For 9 crystals that contain magnesium, the formation energy, entropy at 298 K and minimum optical phonon frequency below were calculated with PBEsol in VASP 6.6.1.

```
crystal	structure	formation energy (eV/atom)	entropy at 298 K (J/(K·mol of atoms))	min. optical phonon at Γ (cm⁻¹)
CaMg2As2	P-3m1	-0.943	31	110.64
MgCd2S3	Imm2	-0.884	33	54.27
MgCd2S3	P3m1	-0.882	33	38.72
MgPbSe2	R-3m	-0.865	42	66.83
CaMgGe	half-Heusler	-0.513	32	208.96
MgAuSb	half-Heusler	-0.451	40	124.19
Mg2Ge	antifluorite	-0.287	30	217.38
MgAgAs	half-Heusler	-0.232	39	138.23
Mg2Sn	antifluorite	-0.218	34	190.64
```

Mg2Ge has the highest minimum optical phonon frequency in the table, 217.38 cm⁻¹. MgCd2S3 (P3m1) has the lowest minimum optical phonon frequency, 38.72 cm⁻¹. Where the minimum optical phonon frequency is higher, the formation energy tends to be higher as well. Compare CaMg2As2 and MgCd2S3 (P3m1): CaMg2As2 has the higher minimum optical phonon frequency (110.64 cm⁻¹, 38.72 cm⁻¹), but the lower formation energy (-0.943 eV/atom, -0.882 eV/atom). The tendency fails for CaMgGe and MgAgAs too. With 208.96 cm⁻¹ against 138.23 cm⁻¹, the minimum optical phonon frequency of CaMgGe is higher, yet its formation energy, -0.513 eV/atom, is lower than the -0.232 eV/atom found for MgAgAs.